The formation energy and mean nearest-neighbour distance in this table belong to 12 crystals that contain oxygen and result from calculations with MACE-MPA-0 in MACE 0.3.16. The mean atomic mass is not a result of the calculations. It follows directly from the formula.

| crystal | formation energy (eV/atom) | mean atomic mass (u) | mean nearest-neighbour distance (Å) |
|---|---|---|---|
| SiGeO4 (Fmmm) | -2.33 | 27 | 1.6567 |
| KCuO (P4/mmm) | -0.96 | 40 | 2.1797 |
| Y3ScO6 (R3) | -3.60 | 41 | 2.1770 |
| CsYTi2O6 (P4/mmm) | -2.98 | 41 | 2.1187 |
| CaTi2PbO6 (Amm2) | -2.89 | 44 | 1.9708 |
| BaNaZrNbO6 (F-43m) | -2.96 | 44 | 2.2150 |
| Ba2Ti3PbO9 (P3m1) | -2.98 | 51 | 2.0426 |
| NbCuAg2O4 (P-6m2) | -1.05 | 55 | 2.0745 |
| CaOsO3 (I4/mcm) | -1.84 | 56 | 2.0668 |
| Ba2CaOsO6 (Fm-3m) | -2.43 | 60 | 2.1894 |
| LaLu2YO6 (Pmn2_1) | -3.73 | 67 | 2.2186 |
| La2HfN2O2 (P-6m2) | -2.34 | 74 | 2.2883 |

The formation energy ranges from -3.73 eV/atom for LaLu2YO6 up to -0.96 eV/atom for KCuO. This set of crystals shows no clear link between mean nearest-neighbour distance and formation energy. Compare KCuO with Ba2CaOsO6. Their mean nearest-neighbour distances almost match, at 2.1797 Å and 2.1894 Å, while their formation energies differ clearly, at -0.96 eV/atom and -2.43 eV/atom.